### Sheets that contain oxygen: mean nearest-neighbour distance and band gap

Using Quantum ESPRESSO with PBEsol, the mean nearest-neighbour distance and band gap were calculated for 9 sheets that contain oxygen. The table shows the results.

```
crystal,form,mean nearest-neighbour distance (Å),band gap (eV)
TiVO4,single layer,1.9329,0.0
V2CO2,single layer,1.9572,0.0
CuSnO2,single layer,1.9981,0.0
ZrTiSeS3O2,single layer,2.0606,0.6
ZrTiSeSO4,single layer,1.9666,0.7
Tl2O,"turned 180°, Tl over a deeper Tl",2.5178,0.8
HfSeO,single layer,2.2932,1.0
WMoS3O,single layer,2.2233,1.5
ZnSn5O6,single layer,2.1181,2.6
```

A larger band gap mostly goes with a larger mean nearest-neighbour distance in this table. Compare ZnSn5O6 with Tl2O. The band gap of ZnSn5O6 is larger (2.6 eV against 0.8 eV), while its mean nearest-neighbour distance is smaller (2.1181 Å against 2.5178 Å).